Crystals that contain oxygen: minimum optical phonon frequency and mean nearest-neighbour distance

The table lists minimum optical phonon frequency and mean nearest-neighbour distance for 6 crystals that contain oxygen, calculated with r2SCAN+rVV10 in VASP 6.6.1. The mean atomic mass is not a calculated result. It follows from the formula.

| crystal | structure | min. optical phonon at Γ (cm⁻¹) | mean nearest-neighbour distance (Å) | mean atomic mass (u) |
|---|---|---|---|---|
| MoO3 | P2_1/m | 101 | 1.76 | 36 |
| GeO | P4/nmm | 129 | 2.05 | 44 |
| Ce2TiO6 | P-3m1 | -255 | 2.16 | 47 |
| SnO | P4/nmm | 117 | 2.22 | 67 |
| CdO | P4/nmm | -232 | 2.27 | 64 |
| BaO | P4/nmm | 114 | 2.61 | 77 |

A larger mean nearest-neighbour distance tends to go with a higher mean atomic mass in this set. The trend breaks for CdO and SnO. Although the mean nearest-neighbour distance of CdO is larger, at 2.27 Å against 2.22 Å, its mean atomic mass of 64 u is lower than the 67 u of SnO. BaO has the largest mean nearest-neighbour distance in the table, 2.61 Å, and MoO3 the smallest, 1.76 Å. Where the phonon table shows a negative frequency, read it as imaginary. The structure in that form is not stable.